# Table of volume per atom and density for crystals that contain magnesium

The table below lists the volume per atom and density of 6 crystals that contain magnesium, all calculated with LDA in VASP 6.6.1.

```json
[
  {"crystal": "MgIn2N2 (R-3m)", "volume per atom (Å³)": 13.95, "density (g/cm³)": 6.712},
  {"crystal": "MgZn3 (P-6m2)", "volume per atom (Å³)": 15.20, "density (g/cm³)": 6.021},
  {"crystal": "MgCd5 (P-62m)", "volume per atom (Å³)": 19.88, "density (g/cm³)": 8.163},
  {"crystal": "YMg3 (Fm-3m)", "volume per atom (Å³)": 22.70, "density (g/cm³)": 2.959},
  {"crystal": "CaMg (P4/mmm)", "volume per atom (Å³)": 28.62, "density (g/cm³)": 1.868},
  {"crystal": "MgGeSb2 (P-4m2)", "volume per atom (Å³)": 30.26, "density (g/cm³)": 4.671}
]
```

The volume per atom is largest for MgGeSb2, at 30.26 Å³, and smallest for MgIn2N2, at 13.95 Å³. On the whole, the volume per atom falls as the density rises: where the density is higher, the volume per atom is usually smaller. Contrary to this tendency, MgCd5 has a higher density than MgIn2N2 (8.163 g/cm³ against 6.712 g/cm³), while its volume per atom is larger (19.88 Å³ against 13.95 Å³). For MgCd5, the larger volume per atom is outweighed by heavier atoms, with a mean atomic mass of 97.7 u against 56.4 u for MgIn2N2. Dividing mass by volume per atom then gives MgCd5 the higher density.